The distance to the site's neighbours and change in volume per atom shown here were obtained from PBEsol calculations in VASP for 8 point defects in crystals that contain magnesium.

```
crystal     crystal structure                                                             defect  mean distance to neighbours (Å)  change in volume (%)
MgTl                CsCl type                                                           6.25% Sn                            3.127                -0.262
Na2MgZnAs2              P-4m2  Ag-doped, −2% biaxial strain in the (001) plane, cell of 24 atoms                            2.795                 0.912
MgZnCd2Se4                R3m                                                           6.25% As                            2.582                -0.147
MgSe              zinc blende                                                           12.5% Al                            2.499                 0.139
MgCuO2                 P2_1/m                                                            12.5% N                            2.135                 1.238
Mg2C3                    Pnnm                                                            8.33% O                            1.960                 0.980
MgZnSiO4                   Cm                                         Ga-doped, cell of 28 atoms                            1.868                 2.169
KMgF3        cubic perovskite                                         Al-doped, cell of 35 atoms                            1.862                 1.869
```

The change in volume per atom ranged from -0.262 % for MgTl with 6.25% Sn to 2.169 % for Ga-doped MgZnSiO4. I found that a larger change in volume per atom usually went together with a smaller distance to the site's neighbours. Ag-doped Na2MgZnAs2 and MgZnCd2Se4 with 6.25% As went against this. With 0.912 %, Ag-doped Na2MgZnAs2 had a larger change in volume per atom than MgZnCd2Se4 with 6.25% As, which had -0.147 %. Even so, the distance to the site's neighbours of Ag-doped Na2MgZnAs2, 2.795 Å, was larger than that of MgZnCd2Se4 with 6.25% As, 2.582 Å.